The table holds calculated effective electron mass and band gap for 19 crystals that contain potassium. All runs used PBE in FLEUR MaX-R8.1. Structures had been relaxed with PBEsol prior to these runs.

```
crystal                   electron mass (mₑ)  band gap (eV)
K3Bi (Fm-3m)                           0.052            0.3
K2Ag2TeSe (P4mm)                       0.136            0.6
RbK2Au3Sb2 (R3m)                       0.236            1.0
K4HgAs2 (R-3m)                         0.258            0.8
K3TeF (Pm-3m)                          0.276            2.6
K2Te (antifluorite)                    0.301            2.3
K2AlInTe4 (I-42m)                      0.313            1.3
K2Se (antifluorite)                    0.324            2.2
KAg2Cl3 (Immm)                         0.334            1.6
CsKAgSbCl6 (F-43m)                     0.358            1.2
K2AgSbCl6 (Fm-3m)                      0.359            1.2
KZnF3 (cubic perovskite)               0.447            3.9
KHf2BiO6 (P4/mmm)                      0.451            2.3
KBeSb (P6_3/mmc)                       0.471            0.8
KMgF3 (cubic perovskite)               0.517            7.3
KAlAgF5 (Pmmm)                         0.651            3.2
RbKPtCl6 (F-43m)                       0.670            1.8
K2MgH2F2 (I4/mmm)                      0.699            4.7
K2Na2HCl3 (I4/mmm)                     1.338            4.0
```

The effective electron mass is largest for K2Na2HCl3 and smallest for K3Bi, at 1.338 mₑ and 0.052 mₑ respectively. Where the effective electron mass is larger, the band gap is usually larger too. I note an exception in KBeSb and K3TeF. The effective electron mass is 0.471 mₑ for KBeSb and 0.276 mₑ for K3TeF, and the band gap is 0.8 eV and 2.6 eV, so the band gap of KBeSb is smaller.